We calculated band gap and mean nearest-neighbour distance for 7 sheets that contain thallium with PBE in GPAW, and the results are collected in the table below.

```
crystal,band gap (eV),mean nearest-neighbour distance (Å)
Ga2Tl2Se3S,0.99,2.5841
TlGeTe,0.00,2.7359
Ga2Tl2Te2SeS,1.07,2.6737
InTlI2,2.25,3.2809
InTl5I6,2.36,3.3117
Ga3Tl3Te2Se4,0.74,2.5968
In2TlI3,2.25,3.2656
```

The largest band gap in the table belongs to InTl5I6, at 2.36 eV, and the smallest to TlGeTe, at 0.00 eV. In most cases a larger band gap goes along with a larger mean nearest-neighbour distance. The trend breaks for Ga2Tl2Se3S and TlGeTe. With 0.99 eV against 0.00 eV, the band gap of Ga2Tl2Se3S is larger, while its mean nearest-neighbour distance of 2.5841 Å is smaller than the 2.7359 Å of TlGeTe.